**Calculated volume per atom and density for crystals that contain silicon**

The table below lists the volume per atom and density of 9 crystals that contain silicon, calculated with MACE-MPA-0 in MACE 0.3.16. The mean atomic mass is not a result of the calculations. It follows directly from the chemical formula.

```
crystal      structure  volume per atom (Å³)  density (g/cm³)  mean atomic mass (u)
Hf3PtSi4            Pm                16.799            10.41                   105
SrAuSi3           I4mm                19.830             6.18                    74
HfTaV2Si4         Pmmm                14.654             8.13                    72
Si2Sn             P3m1                25.135             3.85                    58
Cd4SiSnO8         P2/m                12.307             6.98                    52
Cs2NaLiSiO4         P1                18.162             3.94                    43
Si7Ge             Amm2                20.760             2.69                    34
SiGe3O8           Pmm2                 9.282             5.58                    31
ZrSi3O8           P3m1                20.258             2.07                    25
```

Of the crystals in the table, Si2Sn has the largest volume per atom (25.135 Å³) and SiGe3O8 the smallest volume per atom (9.282 Å³). As the density becomes higher, the volume per atom mostly becomes smaller, with some exceptions. The trend does not hold everywhere. Compare Hf3PtSi4 and SiGe3O8, with a density of 10.41 g/cm³ and 5.58 g/cm³ respectively. Although Hf3PtSi4 has the higher density, its volume per atom of 16.799 Å³ is larger than the 9.282 Å³ found for SiGe3O8. The larger volume per atom of Hf3PtSi4 would on its own lower its density, but its atoms are heavier on average than those of SiGe3O8, at 105 u compared with 31 u. As density is mean atomic mass over volume per atom, the heavier atoms decide the outcome. For the 4 crystals that contain oxygen, the mean volume per atom comes to 15.002 Å³. For all other crystals it is 19.436 Å³.